### Computed values of degrees of spin polarisation near the Fermi level across crystals that contain copper

For 7 crystals that contain copper, the degrees of spin polarisation near the Fermi level were calculated with r2SCAN+rVV10 using the unnamed code. The results are collected in the following table. All calculations were performed on structures that had been relaxed beforehand with PBE. The mean atomic mass is obtained from the composition and does not depend on the calculations.

| crystal | degree of spin polarisation (%) | mean atomic mass (u) |
|---|---|---|
| Be3CuO4 (Amm2) | 100 | 19.3 |
| Co9Cu (Amm2) | 66 | 59.4 |
| Ni2Cu (I4/mmm) | 72 | 60.3 |
| Co2Cu (I4/mmm) | 62 | 60.5 |
| Co2CuGe2 (Pmma) | 1 | 65.3 |
| CoCuAuPt (Pmm2) | 43 | 128.6 |
| CuAuPtRu (Pmm2) | 3 | 139.2 |

The highest degree of spin polarisation near the Fermi level in the table belongs to Be3CuO4 (100 %), the lowest to Co2CuGe2 (1 %). As a rule, the crystals whose mean atomic mass is higher are those whose degree of spin polarisation near the Fermi level is lower. The tendency is not without exceptions. One departure from the trend concerns Ni2Cu and Co9Cu. With a mean atomic mass of 60.3 u, Ni2Cu lies above Co9Cu at 59.4 u, but its degree of spin polarisation near the Fermi level, 72 %, is higher than that of Co9Cu, 66 %.